### Elastic constant C12, Young's modulus and elastic constant C11 of crystals that contain oxygen

All values in this table were calculated with PBEsol+U, using VASP. It covers the elastic constant C12, Young's modulus and elastic constant C11 of 9 crystals that contain oxygen.

| crystal | structure | C12 (GPa) | Young's modulus (GPa) | C11 (GPa) |
|---|---|---|---|---|
| Cd2SeO | P-4m2 | 75.4 | 38.39 | 108 |
| Sr2ZnTeO6 | Fm-3m | 104.1 | 191.71 | 213 |
| Ba2ZnTeO6 | Fm-3m | 113.7 | 152.79 | 166 |
| TiSiO4 | I-4m2 | 123.7 | 239.77 | 379 |
| CrPbO3 | cubic perovskite | 166.4 | 155.94 | 221 |
| MgO | rock salt | 91.6 | 302.99 | 300 |
| PbTiO3 | cubic perovskite | 117.7 | 252.34 | 322 |
| HfPbO3 | cubic perovskite | 92.3 | 238.83 | 363 |
| NiO | rock salt | 119.3 | 277.40 | 380 |

MgO came out with the highest Young's modulus, 302.99 GPa. At the other end, Cd2SeO gave 38.39 GPa. Crystals with a higher Young's modulus generally had a higher elastic constant C11 as well. Against the tendency, MgO shows a higher Young's modulus than TiSiO4 (302.99 GPa vs. 239.77 GPa), while its elastic constant C11 is lower (300 GPa vs. 379 GPa).